Table of electron affinity and surface energy, films with (100) faces that contain carbon

The table lists 9 films with (100) faces that contain carbon with their electron affinity and surface energy, calculated with PBEsol in VASP.

| crystal | crystal structure | film | electron affinity (eV) | surface energy (J/m²) |
|---|---|---|---|---|
| CsCSN(100) | Pnma | 15.9 Å | 1.279 | 0.1 |
| Si3C(100) | Pmn2_1 | 6.7 Å | 4.623 | 1.4 |
| Si5Ge2C3(100) | C2 | 11.4 Å | 4.282 | 1.8 |
| Sr2Li2TeC(100) | Pmn2_1 | 8.2 Å | 2.233 | 0.5 |
| Sr2CN2Cl2(100) | C2/m | 4.8 Å | 1.641 | 0.6 |
| KLaC2O6(100) | Pmn2_1 | 10.2 Å | 2.315 | 0.7 |
| Si2GeC(100) | Pmn2_1 | 9.7 Å | 4.583 | 0.7 |
| Si3GeC2(100) | Imm2 | 9.6 Å | 4.765 | 1.5 |
| Si2Ge3C(100) | Imm2 | 3.6 Å | 4.393 | 0.9 |

The surface energy and the electron affinity tend to increase together. Si5Ge2C3(100) and Si3C(100) run against this. Si5Ge2C3(100) has the higher surface energy (1.8 J/m² against 1.4 J/m²), but its electron affinity, 4.282 eV, is smaller than the 4.623 eV of Si3C(100). Averaged over the 5 crystals that contain silicon, the surface energy is 1.3 J/m². Over the remaining crystals it is 0.5 J/m².